In this experiment 11 crystals of space group I4/mmm were calculated with MS2 in GPAW, and their densities of states near the Fermi level are set out below. No relaxation was performed at this stage. The structures had already been relaxed with PBEsol. Mean atomic masses were obtained from the formulae rather than computed.

| crystal | DOS within 0.2 eV of the Fermi level (states/eV per atom) | mean atomic mass (u) |
|---|---|---|
| CaPd2P2 | 0.358 | 62.97 |
| BaPd2P2 | 0.392 | 82.42 |
| SrCo2Ge2 | 0.304 | 70.15 |
| Ga3W | 0.718 | 98.25 |
| TaGa3 | 0.187 | 97.53 |
| LuNi2B2C | 0.480 | 54.33 |
| BaPd2As2 | 0.422 | 100.00 |
| LaCu2Si2 | 0.265 | 64.43 |
| YCo2Ge2 | 0.351 | 70.41 |
| LuCu2Si2 | 0.190 | 71.65 |
| SrPd2P2 | 0.366 | 72.48 |

As far as this table goes, the density of states near the Fermi level does not follow the mean atomic mass in any clear way. With nearly equal mean atomic mass, 98.25 u for Ga3W and 100.00 u for BaPd2As2, the two crystals differ clearly in density of states near the Fermi level: 0.718 states/eV per atom against 0.422 states/eV per atom. The highest density of states near the Fermi level belongs to Ga3W (0.718 states/eV per atom) and the lowest to TaGa3 (0.187 states/eV per atom). Each step down the group gives a higher value of density of states near the Fermi level: CaPd2P2 0.358 states/eV per atom, SrPd2P2 0.366 states/eV per atom, BaPd2P2 0.392 states/eV per atom.